Table of effective electron mass, band gap and effective hole mass for crystals of space group Imm2 that contain oxygen

The table below lists the effective electron mass, band gap and effective hole mass of 9 crystals of space group Imm2 that contain oxygen. All values were calculated with PBE in the unnamed plane-wave code.

| crystal | electron mass (mₑ) | band gap (eV) | hole mass (mₑ) |
|---|---|---|---|
| Hf2SiSnO8 | 0.4 | 2.38 | 1.74 |
| SiGe3Sn4O16 | 0.2 | 0.99 | 1.54 |
| LuYAl2O6 | 0.8 | 4.53 | 1.04 |
| Si3GeSn4O16 | 0.2 | 1.52 | 1.56 |
| HfSi2SnO8 | 0.3 | 2.67 | 1.67 |
| Hf2N2O | 0.7 | 2.83 | 1.88 |
| Li4Ag4SO3 | 0.5 | 1.13 | 1.58 |
| Li4Ag4S3O | 0.4 | 1.32 | 1.26 |
| YScAl2O6 | 1.5 | 3.84 | 1.17 |

Crystals with a larger band gap tend to have a larger effective electron mass as well. The band gap of HfSi2SnO8 is larger than that of Li4Ag4SO3, 2.67 eV compared with 1.13 eV, and still its effective electron mass is smaller: 0.3 mₑ for HfSi2SnO8, 0.5 mₑ for Li4Ag4SO3.

Band gaps calculated with PBE are usually smaller than measured ones.